**Crystals of space group P4mm, with calculated basal-plane Drude plasma energy, maximum zone-centre phonon frequency without LO shift and basal-plane phonon-limited resistivity at 300 K**

Below are 8 crystals of space group P4mm. For each, the table gives basal-plane Drude plasma energy, maximum zone-centre phonon frequency without LO shift and basal-plane phonon-limited resistivity at 300 K as calculated with PBEsol in the unnamed plane-wave code.

\begin{tabular}{lrrr}
\hline
crystal & basal-plane Drude plasma energy (eV) & max. phonon at Γ, no LO shift (cm⁻¹) & basal-plane phonon-limited resistivity at 300 K (μΩ cm) \\
\hline
PtRhRu2 & 8.70 & 226.2 & 8.7 \\
AlCu2Ag & 8.19 & 277.8 & 5.5 \\
TaW2Mo & 7.27 & 248.5 & 4.0 \\
TaAlCoCu & 5.23 & 326.4 & 22.0 \\
Al3NiRhIr & 4.93 & 418.1 & 10.6 \\
Al3NiRhRu & 4.61 & 397.9 & 8.5 \\
TaAl3Ru2 & 3.19 & 423.5 & 37.3 \\
W2Si3Ge & 2.61 & 437.6 & 15.7 \\
\hline
\end{tabular}

- Maximum zone-centre phonon frequency without LO shift ranges from 226.2 cm⁻¹ for PtRhRu2 to 437.6 cm⁻¹ for W2Si3Ge.
- A higher basal-plane Drude plasma energy mostly goes with a lower maximum zone-centre phonon frequency without LO shift in this table.
- AlCu2Ag goes against this: its basal-plane Drude plasma energy is higher than that of TaW2Mo (8.19 eV against 7.27 eV), yet its maximum zone-centre phonon frequency without LO shift is higher (277.8 cm⁻¹ against 248.5 cm⁻¹).